## Band gap, mean nearest-neighbour distance and formation energy of crystals that contain cadmium

This entry holds the band gap, mean nearest-neighbour distance and formation energy of 20 crystals that contain cadmium, as calculated with PBE in Quantum ESPRESSO. The band gaps here are from PBE, which usually places them below the measured values.

| crystal | structure | band gap (eV) | mean nearest-neighbour distance (Å) | formation energy (eV/atom) |
|---|---|---|---|---|
| MgCd2Ag4Sn | R-3m | 0.000 | 2.88 | -0.0682 |
| Sr2Cd5Pt5 | P-6m2 | 0.000 | 2.88 | -0.4640 |
| Cd3Hg3Se2S4 | P3m1 | 0.000 | 2.60 | -0.3851 |
| Cd5Hg3Te6SeS | P1 | 0.000 | 2.75 | -0.3544 |
| Cd5Te2S3 | R3m | 0.000 | 2.62 | -0.5314 |
| Cd2AuPtPb2 | F222 | 0.000 | 2.93 | -0.1136 |
| ZrCd3 | Cu3Au type | 0.000 | 3.13 | -0.1093 |
| CdIBr | P4/nmm | 0.000 | 3.16 | -0.4816 |
| Cd3Te2Se | P3m1 | 0.221 | 2.78 | -0.4920 |
| Cd7Te2Se2S3 | Imm2 | 0.319 | 2.64 | -0.5609 |
| MnCdS2 | P-3m1 | 0.324 | 2.65 | -0.4835 |
| Tl2CdGeTe4 | I-42m | 0.389 | 2.91 | -0.2683 |
| Zn2CdSe2S | Cm | 0.939 | 2.44 | -0.6881 |
| MgCdSn2O6 | Cm | 1.259 | 2.05 | -1.6512 |
| CdW2SnO8 | P2 | 1.540 | 1.93 | -1.8323 |
| MgZnCd2S4 | I-4 | 1.735 | 2.43 | -0.8774 |
| Be3CdS4 | P3m1 | 1.961 | 2.15 | -0.8544 |
| TiCd2GeO6 | R3 | 2.221 | 1.98 | -1.8180 |
| HfCdO3 | R32 | 2.272 | 2.13 | -2.4792 |
| ZrHfCd2O6 | R3 | 2.335 | 2.13 | -2.4426 |

MgCd2Ag4Sn has the highest formation energy here, at -0.0682 eV/atom, and HfCdO3 the lowest, at -2.4792 eV/atom. There is a tendency for mean nearest-neighbour distance and formation energy to go up together, with some exceptions. Compare CdIBr and MgCd2Ag4Sn: mean nearest-neighbour distance 3.16 Å and 2.88 Å, formation energy -0.4816 eV/atom and -0.0682 eV/atom. Here the crystal with the larger mean nearest-neighbour distance has the lower formation energy, against the trend. Among the 5 crystals that contain oxygen, the mean formation energy is -2.0447 eV/atom, compared with -0.4488 eV/atom for the remaining ones. The mean nearest-neighbour distance hardly separates Be3CdS4 (2.15 Å) from ZrHfCd2O6 (2.13 Å), while the formation energy does: -0.8544 eV/atom compared with -2.4426 eV/atom.